### Crystals that contain oxygen, calculated mean nearest-neighbour distance, formation energy and band gap

The table lists mean nearest-neighbour distance, formation energy and band gap for 16 crystals that contain oxygen, calculated with PBEsol in Quantum ESPRESSO.

| crystal | structure | mean nearest-neighbour distance (Å) | formation energy (eV/atom) | band gap (eV) |
|---|---|---|---|---|
| ZrHfO4 | Pnc2 | 2.0373 | −3.56 | 4.5 |
| Hf2TiSnO8 | I-42m | 1.9772 | −2.96 | 2.1 |
| Ti3NbO8 | P6_3mc | 1.9514 | −2.95 | 0.0 |
| Ca2LaNbO6 | Pmm2 | 2.0421 | −2.93 | 2.3 |
| HfSiO4 | P-4m2 | 1.8713 | −2.73 | 2.3 |
| TiZnO3 | R3c | 1.8892 | −2.45 | 2.9 |
| Sr2Ti2Sb2OF2 | I4/mmm | 2.4022 | −2.31 | 0.0 |
| Zr2Pb3O7 | I4/mmm | 2.1874 | −2.24 | 2.0 |
| LaSb5O12 | R-3m | 2.0300 | −1.74 | 3.2 |
| AlGaFe4O8 | F-43m | 1.8912 | −1.64 | 0.0 |
| Fe3O4 | Fd-3m | 1.9094 | −1.34 | 0.0 |
| GaCd2AgO4 | Aem2 | 1.9882 | −1.07 | 0.0 |
| CoHgPb2O4 | P4/mmm | 2.1738 | −0.81 | 0.0 |
| Pb6O | P-31c | 2.5313 | −0.20 | 0.0 |
| Au2IO3 | R-3m | 2.2056 | 0.05 | 0.0 |
| Cd2AgH3O | P4/mmm | 2.2490 | 0.13 | 0.0 |

The highest formation energy belongs to Cd2AgH3O (0.13 eV/atom), the lowest formation energy to ZrHfO4 (−3.56 eV/atom). A higher formation energy generally goes with a smaller band gap here, though not in every case. Compare LaSb5O12 and Ti3NbO8. LaSb5O12 has a higher formation energy (−1.74 eV/atom vs −2.95 eV/atom), but its band gap is larger: 3.2 eV vs 0.0 eV. For the 3 crystals that contain hafnium, mean formation energy is −3.08 eV/atom. For all others it is −1.50 eV/atom.